# Calculated formation energy, net spin moment per atom and density for crystals that contain vanadium

The table below lists the formation energy, net spin moment per atom and density of 18 crystals that contain vanadium, calculated with PBE in GPAW 26.7.0.

| crystal | structure | formation energy (eV/atom) | net moment per atom (μB) | density (g/cm³) |
|---|---|---|---|---|
| HfV3O8 | P2/m | −2.5115 | 0.25 | 5.88 |
| TiVO4 | I-4m2 | −2.6212 | 0.17 | 3.95 |
| Sr2TaVO6 | P4/mmm | −2.8419 | 0.20 | 6.51 |
| ZrVH3 | Cmcm | −0.2511 | 0.12 | 5.45 |
| VSi3C4 | P3m1 | −0.0706 | 0.08 | 3.50 |
| TiV2WO8 | Pm | −2.3954 | 0.28 | 5.95 |
| TaVTe4Se4 | P2 | −0.3391 | 0.05 | 6.77 |
| HfVP2 | Imm2 | −0.9208 | 0.14 | 7.60 |
| TaNbVMoS8 | Pmmm | −0.7564 | 0.12 | 4.83 |
| VTl2CS | P-6m2 | 0.2808 | 0.19 | 8.17 |
| VNiAs | half-Heusler | −0.1938 | 0.65 | 6.89 |
| TiVO4 | Cmmm | −2.6132 | 0.17 | 4.32 |
| RbVF3 | cubic perovskite | −2.6141 | 0.00 | 4.25 |
| LiVS2 | P-3m1 | −1.1067 | 0.50 | 3.18 |
| Sr2VSbO6 | P4/mmm | −2.2742 | 0.20 | 5.72 |
| VSe | NiAs type | −0.5097 | 1.13 | 6.05 |
| HfTi2VN4 | P2/m | −1.4782 | 0.11 | 7.85 |
| Zr2VZn3 | R-3m | −0.1727 | 0.10 | 7.02 |

The net spin moment per atom ranges from 0.00 μB for RbVF3 to 1.13 μB for VSe. Knowledge of the formation energy of a crystal in this table gives little indication of its net spin moment per atom.

Not all of these crystals need exist in practice. Calculations of this kind cannot show whether they can be made, and some exist only on paper.